### Crystals that contain nickel: elastic constant C33 and Poisson's ratio

Here are 8 crystals that contain nickel, each with its elastic constant C33 and Poisson's ratio. The numbers come from calculations with MACE-MPA-0, run in MACE 0.3.16.

| crystal | structure | C33 (GPa) | Poisson's ratio |
|---|---|---|---|
| Co3Ni4Cu | P3m1 | 345.5 | 0.308 |
| MnCo2Ni2Pt2Ru | P4/mmm | 275.7 | 0.292 |
| Ni6BAs2 | P-62m | 201.3 | 0.362 |
| Al5Ni | P4/mmm | 132.9 | 0.349 |
| ZrAlNi2 | P6_3/mmc | 262.6 | 0.298 |
| Al2CoNiRu | I4mm | 247.9 | 0.379 |
| Fe2NiCuPt4 | P4/mmm | 254.1 | 0.328 |
| InNiCuAg | P4/mmm | 108.1 | 0.376 |

Look down the table, and a pattern appears. A higher elastic constant C33 generally goes with a lower Poisson's ratio. Al2CoNiRu and Al5Ni go against this tendency. Al2CoNiRu has the higher elastic constant C33, 247.9 GPa against 132.9 GPa. Yet its Poisson's ratio is higher, 0.379 against 0.349. At the top of the Poisson's ratio scale sits Al2CoNiRu, with 0.379. At the bottom sits MnCo2Ni2Pt2Ru, with 0.292. Computing a crystal's properties does not show that it can be made. Several of these crystals exist only on paper.